# Exercise: mean nearest-neighbour distance and minimum optical phonon frequency across crystals of space group I-4

Here 9 crystals of space group I-4 are compared by their mean nearest-neighbour distance and minimum optical phonon frequency, each value calculated with SevenNet-l3i5 as implemented in SevenNet.

```
crystal     mean nearest-neighbour distance (Å)  min. optical phonon at Γ (cm⁻¹)
BaSrTiSnO6                                 2.15                               18
AlAg2BSe4                                  2.28                               31
LiGa2CuSe4                                 2.46                               62
TaOsSb2O8                                  1.96                              -94
LaScAlBiO6                                 2.05                             -144
Sc2CdTe4                                   2.82                               39
BaSrHfSnO6                                 2.22                              -40
TaReSb2O8                                  1.97                             -101
BaSrSnPbO6                                 2.23                              -83
```

As a rule, though not without exceptions, a higher minimum optical phonon frequency goes together with a larger mean nearest-neighbour distance in this table. BaSrTiSnO6 runs against this trend. Its minimum optical phonon frequency is higher than that of BaSrSnPbO6 (18 cm⁻¹ against -83 cm⁻¹), yet its mean nearest-neighbour distance is smaller (2.15 Å against 2.23 Å). Reading down the column, LiGa2CuSe4 has the highest minimum optical phonon frequency, 62 cm⁻¹, and LaScAlBiO6 the lowest, -144 cm⁻¹. Splitting the table helps. For the 6 crystals that contain oxygen, the mean minimum optical phonon frequency is -74 cm⁻¹, and for the remaining ones it is 44 cm⁻¹.

In the table, a negative frequency stands for an imaginary one. An imaginary frequency means that the structure is not stable in this form. These calculations say nothing about whether each crystal can be made, and some are known only on paper.